For this exercise we take 12 crystals of space group P2_1/m that contain tin and tabulate their band gap and formation energy, values that were calculated with r2SCAN using VASP.

```
crystal	band gap (eV)	formation energy (eV/atom)
SnPb2S3	0.733	-0.6003
SnSO3	3.294	-1.2958
MgSnO2	2.141	-2.0104
CdSnO2	0.744	-1.2535
Ge3Sn	0.000	0.0999
Ag3SnP7	0.720	-0.0885
Cd2SnS3	0.269	-0.6079
Si5Sn	0.406	0.0825
HfSn2N4	1.294	-0.4883
NiCuAgSn	0.000	0.0383
CuAg2Sn	0.000	0.0639
SiSn2Pb	0.000	0.1849
```

Broadly speaking, the crystals with a larger band gap are those with a lower formation energy, though the link is a tendency rather than a rule. Ag3SnP7 and Cd2SnS3 go against this tendency. Ag3SnP7 has the larger band gap (0.720 eV against 0.269 eV), yet its formation energy is higher: -0.0885 eV/atom against -0.6079 eV/atom. Once more the tendency fails for Si5Sn and NiCuAgSn. Of the two, Si5Sn shows the larger band gap, 0.406 eV against 0.000 eV, but Si5Sn's formation energy of 0.0825 eV/atom is higher than the value of 0.0383 eV/atom obtained for NiCuAgSn. If we split the table, the 3 crystals that contain oxygen come to a mean formation energy of -1.5199 eV/atom, and the remaining ones to -0.1462 eV/atom.